Here we summarize GFN1-xTB calculations in tblite 0.8.0 of the distance to the site's neighbours and change in volume per atom for 6 point defects in crystals that contain bromine.

```
crystal,crystal structure,defect,mean distance to neighbours (Å),change in volume (%)
AgBr,wurtzite,"Cl-doped, cell of 48 atoms",2.644,-0.53
Ag3Br2Cl,P-3m1,"Zn-doped, cell of 24 atoms",2.898,0.43
CuBr2,C2/m,"8.33% Al, −0.8% biaxial strain in the (001) plane",2.456,1.79
Ag2BrCl,R-3m,"12.5% Zn, −1.5% biaxial strain in the (0001) plane",2.894,0.47
Cu2HgBr4,I-42m,"Bi-doped, cell of 35 atoms",2.885,2.42
Ag4Br3Cl,Pm-3m,"Pb-doped, cell of 32 atoms",2.905,1.59
```

Sorting the crystals by change in volume per atom does not put them in any recognizable order of distance to the site's neighbours. The distance to the site's neighbours is largest for Pb-doped Ag4Br3Cl, with 2.905 Å, and smallest for CuBr2 with 8.33% Al, with 2.456 Å. Taking only the 3 crystals that contain chlorine, the mean distance to the site's neighbours is 2.899 Å. The remaining crystals average 2.662 Å.